### A table of density and mean nearest-neighbour distance for crystals of space group Pm that contain nitrogen

SevenNet calculations at the SevenNet-0+D3(BJ) level supplied the density and mean nearest-neighbour distance of the 10 crystals of space group Pm that contain nitrogen collected here. The mean atomic mass column is read off the formula, not computed in the runs.

<table>
<tr><th>crystal</th><th>mean atomic mass (u)</th><th>density (g/cm³)</th><th>mean nearest-neighbour distance (Å)</th></tr>
<tr><td>Hf2Ti2Br3N4Cl</td><td>65.33</td><td>5.7</td><td>2.223</td></tr>
<tr><td>HfTiBrN2Cl</td><td>61.62</td><td>5.5</td><td>2.209</td></tr>
<tr><td>Hf2Ti2BrN4Cl3</td><td>57.92</td><td>5.2</td><td>2.195</td></tr>
<tr><td>YScAl2In2N6</td><td>41.79</td><td>6.1</td><td>2.180</td></tr>
<tr><td>Al2InN3</td><td>35.13</td><td>4.8</td><td>1.939</td></tr>
<tr><td>GaAlN2</td><td>31.18</td><td>4.7</td><td>1.909</td></tr>
<tr><td>Al2GaN3</td><td>27.62</td><td>4.3</td><td>1.900</td></tr>
<tr><td>Al5Ga3N8</td><td>28.51</td><td>4.4</td><td>1.899</td></tr>
<tr><td>Si2GeN4</td><td>26.40</td><td>4.0</td><td>1.752</td></tr>
<tr><td>Si5GeN8</td><td>23.22</td><td>3.6</td><td>1.740</td></tr>
</table>

Where the mean nearest-neighbour distance is larger, the mean atomic mass is usually higher too. The rule does not hold for every pair. Al2GaN3 has a larger mean nearest-neighbour distance than Al5Ga3N8 (1.900 Å against 1.899 Å), yet a lower mean atomic mass (27.62 u against 28.51 u). No other crystal in the table reaches the mean nearest-neighbour distance of Hf2Ti2Br3N4Cl, 2.223 Å, and none falls below that of Si5GeN8, 1.740 Å.